The table lists the net spin moment per atom and formation energy of 19 crystals of four elements, calculated with PBEsol in SIESTA. The mean atomic mass is taken from the formulas. It is not an output of the calculations.

```
crystal              net moment per atom (μB)  mean atomic mass (u)  formation energy (eV/atom)
Co3NiCu3Hg (P-6m2)                        0.6                 78.34                       0.205
MnFe5Co2Pd2 (Amm2)                        1.9                 66.49                       0.076
CaMn2AlBi4 (P4mm)                         0.0                126.61                       0.029
FeCoNiPt (Pm)                             1.3                 92.14                      -0.051
MnNiPdPt (Pmmm)                           1.2                103.78                      -0.212
CrWCN (I-4m2)                             0.5                 65.46                      -0.224
TiAlInP3 (P3m1)                           0.2                 47.10                      -0.325
YNb3Mn3Ge6 (P6mm)                         0.5                 74.48                      -0.348
MnMoAsP (P3m1)                            0.5                 64.20                      -0.411
Nb3Co3SiGe2 (P-62m)                       0.1                 69.87                      -0.526
Sr2FeMoS6 (Fm-3m)                         0.3                 51.94                      -1.048
VAlSe2O2 (Cmmm)                           0.2                 44.64                      -1.438
Zr3HfCr2N6 (P-62m)                        0.2                 53.35                      -1.522
TiRuBi2O6 (P4/mmm)                        0.0                 66.29                      -1.543
Ba2FeHgO4 (P4/mmm)                        0.4                 74.39                      -2.017
Sr2RuSnO6 (P4/mmm)                        0.0                 49.10                      -2.076
Cs3Mn2CrF12 (Amm2)                        0.6                 43.81                      -2.821
La3AlFe2O9 (Cmmm)                         0.4                 46.63                      -2.876
MnAl2FeF10 (C2/m)                         0.6                 25.34                      -3.074
```

Across the table, a higher mean atomic mass and a higher formation energy generally occur together. The trend does not hold for Ba2FeHgO4 and TiAlInP3, among others: Ba2FeHgO4 has the higher mean atomic mass of the two (74.39 u against 47.10 u) but a lower formation energy (-2.017 eV/atom against -0.325 eV/atom). The mean formation energy is -1.990 eV/atom among the 5 crystals that contain oxygen and -0.732 eV/atom among the rest. MnFe5Co2Pd2 and TiRuBi2O6 nearly match in mean atomic mass (66.49 u, 66.29 u) but not in formation energy (0.076 eV/atom, -1.543 eV/atom). The highest formation energy in the table belongs to Co3NiCu3Hg (0.205 eV/atom), the lowest formation energy to MnAl2FeF10 (-3.074 eV/atom).